**Computed minimum direct gaps for a set of crystals of four elements**

For 9 crystals of four elements, the minimum direct gaps were calculated with LDA, using Quantum ESPRESSO, and are listed below. The geometries had been relaxed with PBE before the present calculations. Unlike the other columns, the mean atomic mass comes directly from the formula.

```
crystal               mean atomic mass (u)  minimum direct gap (eV)
Al2GaInO6 (R3)                        33.5                    3.044
Sr2VIrO6 (I4/m)                       51.4                    0.156
K2TaNbO6 (R3m)                        44.8                    2.200
CaHgGeSe3 (P-6)                       91.7                    1.352
RbNaH2O2 (Pm)                         23.7                    2.321
TaNbAg2O6 (Cm)                        58.6                    1.691
Na4MgTe2Cl2 (I4/mmm)                  49.2                    1.204
Na3TaH6O7 (R3)                        21.6                    4.446
ZnBeCdS3 (P3m1)                       47.2                    1.497
```

In most cases, a higher mean atomic mass goes with a smaller minimum direct gap. Compared with Sr2VIrO6, CaHgGeSe3 has a higher mean atomic mass (91.7 u against 51.4 u) but a minimum direct gap that is larger (1.352 eV against 0.156 eV). This pair runs against the tendency. Likewise, TaNbAg2O6 has a higher mean atomic mass than Na4MgTe2Cl2 (58.6 u against 49.2 u) and still shows a larger minimum direct gap (1.691 eV against 1.204 eV). The minimum direct gap ranges from 0.156 eV for Sr2VIrO6 to 4.446 eV for Na3TaH6O7. Splitting the table gives 3 crystals that contain tantalum, with a mean minimum direct gap of 2.779 eV. The other crystals average 1.596 eV. Not all of these crystals are necessarily possible to make. Calculations of this type cannot decide that, and some exist only on paper.